Crystals of three elements compared by formation energy and lattice thermal conductivity at 300 K

The rows hold 9 crystals of three elements. Their formation energy and lattice thermal conductivity at 300 K are calculated values, obtained with PBEsol in the unnamed plane-wave code. Mean atomic mass comes from the formula alone, not from the calculations.

```
crystal,formation energy (eV/atom),mean atomic mass (u),lattice thermal conductivity at 300 K (W/(m K))
Ge3SnO8 (Immm),-1.7070,39,20.3
ZnBeSe2 (Pmc2_1),-0.7158,58,18.5
KInTe2 (I4/mcm),-0.6783,102,1.3
MgZnTe2 (Pmc2_1),-0.5949,86,7.6
PtSnSe4 (Imma),-0.3824,105,7.9
GaIn3P4 (P-43m),-0.2444,67,45.7
Ga2In3As5 (Imm2),-0.2301,86,13.5
Ga7Sb3As4 (R3m),-0.1985,82,15.5
Al7Sb6As (R3m),-0.1496,71,25.2
```

Lattice thermal conductivity at 300 K and mean atomic mass run in opposite directions, as a rule. A higher lattice thermal conductivity at 300 K mostly comes with a lower mean atomic mass. One exception is GaIn3P4. Its lattice thermal conductivity at 300 K is higher than that of Ge3SnO8, 45.7 W/(m K) against 20.3 W/(m K). Yet its mean atomic mass is higher, 67 u against 39 u. At the top for lattice thermal conductivity at 300 K stands GaIn3P4, with 45.7 W/(m K). At the bottom stands KInTe2, with 1.3 W/(m K). Of the crystals, 3 contain gallium. Their mean lattice thermal conductivity at 300 K is 24.9 W/(m K), against 13.5 W/(m K) for the others.